The values in this table come from PBEsol calculations in Quantum ESPRESSO 7.5 and cover the formation energy, density and mean nearest-neighbour distance of 13 crystals of space group Cm.

```
crystal      formation energy (eV/atom)  density (g/cm³)  mean nearest-neighbour distance (Å)
Li4SiGeO6                        -2.320            3.040                               1.7562
SiGeN2O                          -1.206            3.748                               1.7120
CdGeP2                            0.050            4.504                               2.3610
SnSiO3                           -2.016            4.843                               1.7973
In4SbAs2P                        -0.145            5.464                               2.6106
InAlN2                           -0.700            5.502                               1.9599
Y2Sc3InN6                        -1.595            5.674                               2.2616
TaVO5                            -2.589            5.745                               1.7907
AlGaIn2N4                        -0.456            6.057                               1.9630
Sn2Sb2Te4Se                      -0.177            6.285                               2.9164
Ge4SnTe5                         -0.123            6.421                               2.8574
Zr7HfC3N5                        -1.627            7.927                               2.2759
Co2Ni                            -0.005            9.418                               2.4352
```

The highest formation energy belongs to CdGeP2 (0.050 eV/atom), the lowest to TaVO5 (-2.589 eV/atom). The table shows a tendency for the formation energy to increase along with the mean nearest-neighbour distance. Counter to this tendency, the formation energy of Sn2Sb2Te4Se (-0.177 eV/atom) is lower than that of CdGeP2 (0.050 eV/atom), even though the mean nearest-neighbour distance of Sn2Sb2Te4Se is larger (2.9164 Å vs 2.3610 Å). Among the 4 crystals that contain oxygen, the mean formation energy is -2.033 eV/atom, against -0.531 eV/atom for all other entries.